# Crystals of space group R32 that contain oxygen: minimum direct gaps

In this exercise we work with 10 crystals of space group R32 that contain oxygen, whose minimum direct gaps were computed at the HSEsol level in VASP 6.6.1. All geometries come from an earlier relaxation with PBEsol. Mean atomic masses need no calculation of this kind, since they follow from the formula.

| crystal | minimum direct gap (eV) | mean atomic mass (u) |
|---|---|---|
| LaSc3B4O12 | 6.53 | 25.5 |
| LaCo3B4O12 | 3.83 | 27.5 |
| YScAl2O6 | 5.84 | 28.4 |
| AlGaO3 | 5.99 | 28.9 |
| ScGaO3 | 5.68 | 32.5 |
| AlInO3 | 4.48 | 38.0 |
| ScInO3 | 4.67 | 41.6 |
| LaYGa2O6 | 5.65 | 46.3 |
| GaInO3 | 3.39 | 46.5 |
| Sc2ZrPbO6 | 3.45 | 48.4 |

Of all entries, LaSc3B4O12 shows the largest minimum direct gap (6.53 eV), while GaInO3 shows the smallest (3.39 eV). If the rows are compared pairwise, the one with the higher mean atomic mass usually has the smaller minimum direct gap. ScGaO3 runs against this trend. Its mean atomic mass is higher than that of LaCo3B4O12 (32.5 u against 27.5 u), yet its minimum direct gap is larger (5.68 eV against 3.83 eV). Averaged over the 3 crystals that contain indium, the minimum direct gap comes to 4.18 eV, compared with 5.28 eV for the rest.